This table holds 8 crystals that contain bromine. Each row gives the volume per atom, formation energy and density, calculated with SevenNet-l3i5 in SevenNet 0.13.0.

```
crystal	structure	volume per atom (Å³)	formation energy (eV/atom)	density (g/cm³)
K2ReBr6	Fm-3m	33.7	-1.0774	4.077
CoHgAsBr	P3m1	23.7	-0.0394	7.256
Cs2CuPBr6	P4/mmm	31.2	-0.9489	4.473
Cs3BiSbBr9	P3m1	41.8	-1.3290	4.112
Cu2PBr	R3m	20.3	0.0244	4.855
Na2TaBr6	Fm-3m	31.7	-1.2061	4.107
K5Br4Cl	I4/mmm	36.8	-1.8805	2.481
RbFeBr4	P4/mmm	33.9	-0.8456	3.765
```

At the top of the volume per atom scale stands Cs3BiSbBr9, with 41.8 Å³. At the bottom stands Cu2PBr, with 20.3 Å³. As a rule, a larger volume per atom comes with a lower formation energy. The rule is a tendency, not a law. Na2TaBr6 has a volume per atom of 31.7 Å³ and a formation energy of −1.2061 eV/atom. RbFeBr4 has a larger volume per atom, 33.9 Å³. Its formation energy, −0.8456 eV/atom, is nonetheless higher. This pair goes against the trend. These calculations do not show whether all of these crystals can be made. Some of them exist only on paper.